## Values of distance to the site's neighbours and change in volume per atom for point defects in crystals that contain silicon

This table lists the distance to the site's neighbours and change in volume per atom of 8 point defects in crystals that contain silicon, calculated with r2SCAN in GPAW.

| crystal | crystal structure | defect | mean distance to neighbours (Å) | change in volume (%) |
|---|---|---|---|---|
| NbSiAs | P4/nmm | Ta-doped, cell of 24 atoms | 2.69 | -0.1 |
| SiGe2 | C2/m | 25% Mn | 2.45 | 1.4 |
| Si7Sn | P-4m2 | Ga-doped, cell of 32 atoms | 2.41 | 0.5 |
| SiS2 | I-42d | 25% As | 2.36 | 2.6 |
| CoSi | P2_13 | Ge-doped, cell of 32 atoms | 2.56 | 0.8 |
| Si | Ia-3 | 6.25% As | 2.45 | 0.4 |
| Mo3Si5C8 | P3m1 | 12.5% N | 1.94 | -1.6 |
| Co3NiSi4 | R3 | 25% Al | 2.56 | 2.3 |

The change in volume per atom ranges from -1.6 % for Mo3Si5C8 with 12.5% N up to 2.6 % for SiS2 with 25% As. There is no clear connection between the change in volume per atom and the distance to the site's neighbours for these crystals.